For 8 crystals that contain bismuth I ran PBE+D3(BJ) calculations in Quantum ESPRESSO. The table shows the resulting band gaps. The crystal structures come from a prior PBE relaxation. The mean atomic mass isn't a calculated result. It follows directly from the formula.

| crystal | structure | band gap (eV) | mean atomic mass (u) |
|---|---|---|---|
| Ca2CuBiO4 | P4/mmm | 0.000 | 52.1 |
| Bi2Sb2PClO4 | Cm | 1.151 | 79.2 |
| Na2Bi2SeS3 | Imm2 | 0.817 | 79.9 |
| MgGeBiP | R3m | 0.000 | 84.2 |
| Rb2Mg2BiSb | P4mm | 0.663 | 91.7 |
| RbTlBi2O4 | C2 | 2.116 | 96.5 |
| CuAg2Bi | Pmm2 | 0.000 | 122.1 |
| TlBiSeO | P4/mmm | 0.000 | 127.1 |

For these entries the band gap and the mean atomic mass look unrelated, at least without a clear trend one way or the other.

Whether all of these crystals can be made is not something these calculations show. Some of them exist only on paper.